The table below lists the lattice parameter b, effective electron mass and lattice parameter a of 9 crystals of space group P1 that contain nitrogen, as calculated with PBEsol in GPAW.

```
crystal       b (Å)  electron mass (mₑ)  a (Å)
SiGe2CN4O2     5.13               0.580   4.73
Al3InB2N6      5.20               0.416   4.76
Al3In2BN6      5.46               0.286   5.04
Zn4Si2GeSnN8   5.43               0.225   5.18
SiGe2PbN4O2    5.62               0.428   5.20
ZrTiSi2N4O2    5.49               2.545   5.29
Zn4SiGeSn2N8   5.59               0.152   5.29
HfSi2Ge2SnN8   5.84               0.317   5.80
Si6Ge3Sn3N16   8.16               0.333   5.99
```

For most pairs of crystals in the table, the one with the larger lattice parameter b also has the larger lattice parameter a. One departure from this pattern concerns SiGe2PbN4O2 and ZrTiSi2N4O2. The lattice parameter b of SiGe2PbN4O2 is larger (5.62 Å against 5.49 Å), while its lattice parameter a is smaller (5.20 Å against 5.29 Å).